Table: maximum gap near the Fermi level and change in volume per atom of point defects in crystals that contain molybdenum

This table gives calculated values of the maximum gap near the Fermi level and change in volume per atom for 10 point defects in crystals that contain molybdenum. All calculations were carried out with r2SCAN+D3(BJ) in VASP.

```
crystal,crystal structure,defect,max. gap near the Fermi level (eV),change in volume (%)
MoTeSe,R3m,"P-doped, cell of 48 atoms",0.73,-1.15
WMoSe4,P-6m2,"As-doped, cell of 24 atoms",0.62,-0.79
Mo4Se5S3,P3m1,"W-doped, cell of 36 atoms",0.29,0.04
Mo2Se3S,P-3m1,"Nb-doped, cell of 36 atoms",0.27,0.56
Mo2TeSe2S,P3m1,"Sb-doped, cell of 24 atoms",0.34,0.59
WMoSe2S2,P-6m2,"Cl-doped, cell of 24 atoms",0.37,0.85
W2Mo2Se3S5,P3m1,11.1% Sb,0.62,0.89
WMoS4,Pmmn,25% Al,0.51,0.98
WMo3Se5S3,P3m1,"Sb-doped, cell of 36 atoms",0.64,1.11
WMo3S8,Pmm2,"Br-doped, cell of 24 atoms",0.60,1.48
```

Br-doped WMo3S8 has the largest change in volume per atom in the table, at 1.48 %, whereas the smallest change in volume per atom belongs to P-doped MoTeSe, at −1.15 %. The change in volume per atom and the maximum gap near the Fermi level do not appear to be related in any clear way for these crystals.